## Table of densities of states near the Fermi level for crystals that contain selenium

For 6 crystals that contain selenium, densities of states near the Fermi level were calculated with PBE in FLEUR and are given in the table. The crystal structures had been relaxed with r2SCAN beforehand. The mean atomic mass came from the formula, not from the calculations.

| crystal | structure | DOS within 0.2 eV of the Fermi level (states/eV per atom) | mean atomic mass (u) |
|---|---|---|---|
| Hg3Te2Se | C222 | 0.04 | 155.99 |
| AuSbTeSe | R3m | 0.33 | 131.33 |
| Cd3Te2Se | C222 | 0.01 | 111.90 |
| ZnPbSe2 | P4mm | 0.24 | 107.63 |
| Cd3TeSe2 | P-3m1 | 0.23 | 103.80 |
| ZnCd2TeSe2 | P-3m1 | 0.24 | 95.96 |

At the top of the range in density of states near the Fermi level stood AuSbTeSe with 0.33 states/eV per atom, and at the bottom Cd3Te2Se with 0.01 states/eV per atom. The mean atomic mass and the density of states near the Fermi level did not follow each other in any clear way here.